Computed maximum zone-centre phonon frequency without LO shift, formation energy and minimum optical phonon frequency for crystals of three elements

Each row is one of 7 crystals of three elements, and the columns give its maximum zone-centre phonon frequency without LO shift, formation energy and minimum optical phonon frequency as calculated with PET-OMat-S using UPET 0.3.1.

| crystal | structure | max. phonon at Γ, no LO shift (cm⁻¹) | formation energy (eV/atom) | min. optical phonon at Γ (cm⁻¹) |
|---|---|---|---|---|
| ZrFePd | Imma | 303.69 | -0.36 | 43.36 |
| AlRu2Mo | Heusler | 300.01 | -0.31 | 172.29 |
| HfTiSi | half-Heusler | 242.84 | 0.46 | 136.61 |
| HfSiGe | C2/c | 319.55 | -0.45 | 102.43 |
| Fe2Co3Ni3 | Fmmm | 301.12 | -0.05 | 110.68 |
| TaFeSe4 | Cmmm | 257.53 | -0.36 | 12.22 |
| Hf3MoN2 | Amm2 | 594.90 | -1.05 | -40.03 |

Crystals with a higher formation energy mostly have a lower maximum zone-centre phonon frequency without LO shift. An exception is Fe2Co3Ni3: its formation energy is higher than that of TaFeSe4 (-0.05 eV/atom against -0.36 eV/atom), yet its maximum zone-centre phonon frequency without LO shift is higher (301.12 cm⁻¹ against 257.53 cm⁻¹). HfTiSi has the highest formation energy, 0.46 eV/atom, and Hf3MoN2 the lowest, -1.05 eV/atom.

When a phonon frequency in the table is negative, it is really imaginary. The structure is then not stable in the form given.